We ran PBE calculations in VASP for 7 films with (111) faces. The table gives the resulting ionisation energy and band gap for each of them.

```json
[
  {"crystal": "Na2Li4Te3(111)", "crystal structure": "–", "film": "11 Å, Na at the surface", "ionisation energy (eV)": 2.763, "band gap (eV)": 1.630},
  {"crystal": "Mg3P2(111)", "crystal structure": "Pn-3m", "film": "10.4 Å", "ionisation energy (eV)": 4.326, "band gap (eV)": 1.297},
  {"crystal": "Si(111)", "crystal structure": "diamond", "film": "19.0 Å, H-capped", "ionisation energy (eV)": 4.731, "band gap (eV)": 0.858},
  {"crystal": "K2PtBr6(111)", "crystal structure": "Fm-3m", "film": "18.3 Å", "ionisation energy (eV)": 6.250, "band gap (eV)": 1.275},
  {"crystal": "Ca2BrF3(111)", "crystal structure": "–", "film": "13 Å, Br at the surface", "ionisation energy (eV)": 7.510, "band gap (eV)": 4.312},
  {"crystal": "SrF2(111)", "crystal structure": "fluorite", "film": "6.8 Å", "ionisation energy (eV)": 7.634, "band gap (eV)": 6.207},
  {"crystal": "CaF2(111)", "crystal structure": "fluorite", "film": "6.4 Å", "ionisation energy (eV)": 8.007, "band gap (eV)": 6.503}
]
```

On the whole, a higher ionisation energy tends to come with a larger band gap. Si(111) and Na2Li4Te3(111) go against this tendency. With an ionisation energy of 4.731 eV, Si(111) is above Na2Li4Te3(111) (2.763 eV), while the band gap of Si(111), 0.858 eV, is smaller than that of Na2Li4Te3(111), 1.630 eV. Averaged over the 3 crystals that contain fluorine, the band gap is 5.674 eV. For the remaining crystals the mean is 1.265 eV. Looking at the band gap column, the values range from 0.858 eV for Si(111) up to 6.503 eV for CaF2(111).